### Crystals of space group Fm-3m that contain oxygen: elastic constant C12, minimum optical phonon frequency and lattice parameter a

The table below lists 9 crystals of space group Fm-3m that contain oxygen with their elastic constant C12, minimum optical phonon frequency and lattice parameter a, all calculated with MACE-MPA-0 in MACE 0.3.16.

| crystal | C12 (GPa) | min. optical phonon at Γ (cm⁻¹) | a (Å) |
|---|---|---|---|
| La2AlRuO6 | 127.4 | −207.25 | 7.8002 |
| ZrCd2SiO6 | 126.3 | −243.14 | 7.7326 |
| PaBa2LaO6 | 66.4 | −169.55 | 9.0877 |
| ZrTaPb2O6 | 102.1 | −111.53 | 8.2973 |
| NaLuZr2O6 | 83.1 | −329.15 | 8.2642 |
| KHf2TiO6 | 75.0 | −325.95 | 8.2066 |
| Ba2ZrSnO6 | 81.2 | 41.73 | 8.4345 |
| Ca2AlSbO6 | 104.5 | −204.69 | 7.7514 |
| K2NbVO6 | 84.0 | −296.50 | 7.9072 |

There is a general tendency for the elastic constant C12 to be lower in crystals whose lattice parameter a is larger. An exception appears with ZrTaPb2O6 and KHf2TiO6. The elastic constant C12 of ZrTaPb2O6 is higher (102.1 GPa, against 75.0 GPa for KHf2TiO6), even though ZrTaPb2O6 has the larger lattice parameter a (8.2973 Å, against 8.2066 Å). Among these crystals, PaBa2LaO6 has the largest lattice parameter a, at 9.0877 Å, and ZrCd2SiO6 the smallest lattice parameter a, at 7.7326 Å.

Imaginary phonon frequencies are written in the table as negative numbers. If any appear, the structure cannot be stable in this particular form.